Here we look at 11 films with (010) faces that contain molybdenum. Their density of states near the Fermi level and work function were calculated in SIESTA 5.4.2 with LDA, and the table below shows the results. The crystal structures used here had been relaxed beforehand with PBEsol.

| crystal | crystal structure | film | DOS within 0.2 eV of the Fermi level (states/eV per atom) | work function (eV) |
|---|---|---|---|---|
| TiCoMo(010) | Ima2 | 11.7 Å | 1.188 | 3.43 |
| Ta2WMo2(010) | Fmmm | 4.6 Å | 1.186 | 4.54 |
| CrMo(010) | Cmmm | 8.5 Å | 1.076 | 4.55 |
| W3Mo2(010) | Fmmm | 4.4 Å | 1.036 | 4.57 |
| WMo(010) | Imma | 4.4 Å | 0.982 | 4.46 |
| W2Mo(010) | Fmmm | 4.5 Å | 0.911 | 4.56 |
| TiNi2Pt2Mo(010) | Cm | 8.2 Å | 0.851 | 4.36 |
| WMoSi3Ge(010) | Amm2 | 9.1 Å | 0.471 | 4.41 |
| WMoSi4(010) | Cmmm | 11.7 Å | 0.403 | 4.53 |
| MoCS(010) | Cmc2_1 | 5.0 Å | 0.310 | 4.77 |
| Li2VMoO4(010) | C2/m | 5.5 Å | 0.288 | 3.51 |

Knowing the work function of a crystal here tells you little about its density of states near the Fermi level, since the two show no clear connection. With work functions of 4.46 eV and 4.41 eV, WMo(010) and WMoSi3Ge(010) are practically alike in this respect, but their densities of states near the Fermi level of 0.982 states/eV per atom and 0.471 states/eV per atom are clearly apart.